### Computed ionisation energy and minimum direct gap: films with (100) faces

For 10 films with (100) faces, the ionisation energy and minimum direct gap were calculated with PBEsol. The calculations were run in SIESTA, and the results are collected in the table. The calculations were done on structures that had previously been relaxed with PBE.

```
crystal           crystal structure                     film  ionisation energy (eV)  minimum direct gap (eV)
ZrO2(100)                    Pca2_1                    8.0 Å                   7.041                      3.6
Sr2HfSnO6(100)                 I4/m                    5.8 Å                   5.087                      3.0
TaNbO5(100)                  Pmn2_1                    7.7 Å                   6.360                      2.8
KLi2PS4(100)                  I-42m                    6.5 Å                   5.463                      2.7
GaAlN2(100)                       –  10 Å, Al at the surface                   5.875                      2.4
MgZn4Te4Se(100)                Imm2                    8.7 Å                   5.378                      1.9
Zn4CdSe5(100)                 I-4m2                    8.2 Å                   5.795                      1.8
CdPb2As2(100)                Cmc2_1                    4.5 Å                   3.793                      1.0
Al2GaIn2Sb5(100)               Imm2                    9.1 Å                   4.637                      0.9
LiP5(100)                    Pna2_1                    5.3 Å                   4.419                      0.7
```

The ionisation energy of ZrO2(100), 7.041 eV, is the highest value in the table. At the other end, 3.793 eV is obtained for CdPb2As2(100). Crystals with a larger minimum direct gap tend to have a higher ionisation energy as well. Sr2HfSnO6(100) and GaAlN2(100) go against this. Although the minimum direct gap of Sr2HfSnO6(100) (3.0 eV) is larger than that of GaAlN2(100) (2.4 eV), a lower ionisation energy is obtained for Sr2HfSnO6(100): 5.087 eV against 5.875 eV.